Table: lattice parameter a and maximum zone-centre phonon frequency without LO shift of crystals of space group P3m1 that contain carbon

The following 9 crystals of space group P3m1 that contain carbon were calculated with PBEsol in VASP. The table gives their lattice parameter a and maximum zone-centre phonon frequency without LO shift.

```
crystal    a (Å)  max. phonon at Γ, no LO shift (cm⁻¹)
ZrNbCN    3.1302                                   710
NbWC      3.0784                                   669
Hf2Si3C5  3.2568                                   877
Si4PbC5   3.1945                                   910
TiSi3C4   3.1354                                   853
AlWCO     2.9923                                   858
TiVCN     2.8435                                   750
Si3GeC4   3.1145                                   885
TiSiGeC   3.6281                                   669
```

TiSiGeC shows the largest lattice parameter a in the table (3.6281 Å). The smallest lattice parameter a belongs to TiVCN (2.8435 Å). No consistent trend links the lattice parameter a to the maximum zone-centre phonon frequency without LO shift across these crystals. The 5 crystals that contain silicon have a mean lattice parameter a of 3.2659 Å, against 3.0111 Å for the others. ZrNbCN and TiSi3C4 have nearly the same lattice parameter a (3.1302 Å and 3.1354 Å) but clearly different maximum zone-centre phonon frequency without LO shift (710 cm⁻¹ and 853 cm⁻¹).